## Table of maximum zone-centre phonon frequency without LO shift, density and minimum optical phonon frequency for crystals of space group P6_3/mmc

For 13 crystals of space group P6_3/mmc, maximum zone-centre phonon frequency without LO shift, density and minimum optical phonon frequency were calculated with WC using SIESTA 5.4.2. The results are listed below.

```
crystal	max. phonon at Γ, no LO shift (cm⁻¹)	density (g/cm³)	min. optical phonon at Γ (cm⁻¹)
ScHfSi	340	7.7	102.3
In	118	7.4	14.7
NaAuAs	204	7.3	33.7
MgHfSi	394	7.3	99.9
BaInBi	118	7.0	-52.8
InTlS2	283	6.7	35.9
NaAgAs	242	5.9	31.6
LiNbO2	703	5.7	72.2
Li2MgPb	351	4.5	26.6
NaCuAs	263	4.4	46.6
Na2MgSn	257	2.8	55.1
Al	326	2.7	83.6
Na3Sb	205	2.7	50.3
```

The data show no consistent pattern between minimum optical phonon frequency and density. Of the crystals, 3 contain indium. Their density averages 7.0 g/cm³, against 5.1 g/cm³ for the remainder.

The table lists imaginary phonon frequencies as negative values. Any such value indicates that the structure, as given, is not stable.